Listed below are the net spin moment per atom and density of states near the Fermi level of 8 single layers, as calculated with PBE in FLEUR MaX-R8.1.

```
crystal    net moment per atom (μB)  DOS within 0.2 eV of the Fermi level (states/eV per atom)
CrSeS                          0.71                                                       0.73
MnInBiTe4                      0.71                                                       0.24
MnAlGaS4                       0.63                                                       0.25
NiBiSbTe4                      0.22                                                       0.61
CoSb2Se4                       0.16                                                       0.40
CoSb2Te4                       0.16                                                       0.43
CoSb2S4                        0.15                                                       0.39
Re3Se5S                        0.13                                                       0.67
```

Of all entries, CrSeS has the highest density of states near the Fermi level (0.73 states/eV per atom) and MnInBiTe4 the lowest (0.24 states/eV per atom). Sorting the entries by density of states near the Fermi level does not put them in any recognisable order of net spin moment per atom. For the crystals that contain selenium, 3 in number, the mean density of states near the Fermi level is 0.60 states/eV per atom. The rest come to 0.38 states/eV per atom.